## Calculated density of states near the Fermi level and maximum atomic spin moment of crystals that contain iron

Calculated with revPBE in SIESTA, the density of states near the Fermi level and maximum atomic spin moment of 17 crystals that contain iron are summarized in the following table. Each structure had been relaxed with PBE before the present calculations.

<table>
<tr><th>crystal</th><th>structure</th><th>DOS within 0.2 eV of the Fermi level (states/eV per atom)</th><th>max. spin moment of an atom (μB)</th></tr>
<tr><td>FePt9</td><td>P-6m2</td><td>1.51</td><td>3.02</td></tr>
<tr><td>FeNi6Pt</td><td>Fm-3m</td><td>1.16</td><td>3.00</td></tr>
<tr><td>MnFe2</td><td>Cmmm</td><td>1.07</td><td>2.32</td></tr>
<tr><td>FeCo3</td><td>Cu3Au type</td><td>1.01</td><td>2.60</td></tr>
<tr><td>FeCo</td><td>Cmme</td><td>0.98</td><td>2.58</td></tr>
<tr><td>Fe3Co2Ni</td><td>Cmmm</td><td>0.96</td><td>2.83</td></tr>
<tr><td>FeCo9</td><td>P-6m2</td><td>0.91</td><td>2.45</td></tr>
<tr><td>Fe3NiN</td><td>Pm-3m</td><td>0.90</td><td>2.50</td></tr>
<tr><td>Fe4Pt</td><td>I4/mmm</td><td>0.85</td><td>2.88</td></tr>
<tr><td>FeRe2SnC</td><td>P4/mmm</td><td>0.81</td><td>1.62</td></tr>
<tr><td>AlFeNi2</td><td>P4/mmm</td><td>0.78</td><td>2.79</td></tr>
<tr><td>MnFe3Co2</td><td>P4/mmm</td><td>0.73</td><td>2.81</td></tr>
<tr><td>FeNi3</td><td>Cu3Au type</td><td>0.71</td><td>2.87</td></tr>
<tr><td>CrFeB2</td><td>I4_1md</td><td>0.54</td><td>1.62</td></tr>
<tr><td>Sc2MnFeO6</td><td>R3</td><td>0.51</td><td>3.65</td></tr>
<tr><td>AlFe2B2</td><td>Cmmm</td><td>0.31</td><td>1.39</td></tr>
<tr><td>Ba2NbFeO6</td><td>P4/mmm</td><td>0.22</td><td>3.62</td></tr>
</table>

Of all entries, Sc2MnFeO6 has the largest maximum atomic spin moment (3.65 μB) and AlFe2B2 the smallest (1.39 μB). No clear relation between maximum atomic spin moment and density of states near the Fermi level is apparent in this table.